## Change in volume per atom and distance to the site's neighbours for a set of point defects in crystals that contain silicon

So far, 15 point defects in crystals that contain silicon have been calculated with PBEsol in VASP 6.6.1, and their change in volume per atom and distance to the site's neighbours are listed in the table.

```
crystal     crystal structure                                           defect  change in volume (%)  mean distance to neighbours (Å)
Si3Sn                     R3m                                         8.33% Bi                   4.8                             2.71
Mg2SiSnO6                  R3                       Sb-doped, cell of 40 atoms                   4.7                             2.09
Si3SnC4                  Amm2                       As-doped, cell of 32 atoms                   4.4                             2.31
CoNiSi4                  Pmmn                       Sb-doped, cell of 24 atoms                   3.7                             2.63
Si7Ge5N16                  P1                       Sb-doped, cell of 28 atoms                   3.1                             2.06
ZnSiN2                    R3m  25% C, −1.2% biaxial strain in the (0001) plane                   2.3                             1.78
Mg2HfSiAs4                I-4                       In-doped, cell of 32 atoms                   1.7                             2.63
KAlSiO4                  P6_3                       Fe-doped, cell of 42 atoms                   1.3                             1.78
Si                    diamond                       Nb-doped, cell of 32 atoms                   1.3                             2.50
Sc2Si2O7                 C2/m                       Hf-doped, cell of 33 atoms                   1.1                             2.09
W3MoSi8                  P2/m                                         6.25% As                   1.0                             2.65
Si3GeO8                  Immm                       Fe-doped, cell of 36 atoms                   1.0                             1.86
Ti2SiGe                 P-6m2                                           25% As                   0.0                             2.58
Si4Ge                    R-3m                       As-doped, cell of 30 atoms                  −0.4                             2.42
SiC                       R3m                                             5% N                  −0.5                             1.92
```

Across these crystals, distance to the site's neighbours does not follow change in volume per atom in any obvious way. On average, the change in volume per atom comes to 4.6 % for the 3 crystals that contain tin, against 1.3 % for the rest. Among these crystals, Si3Sn with 8.33% Bi has the largest change in volume per atom (4.8 %) and SiC with 5% N the smallest (−0.5 %).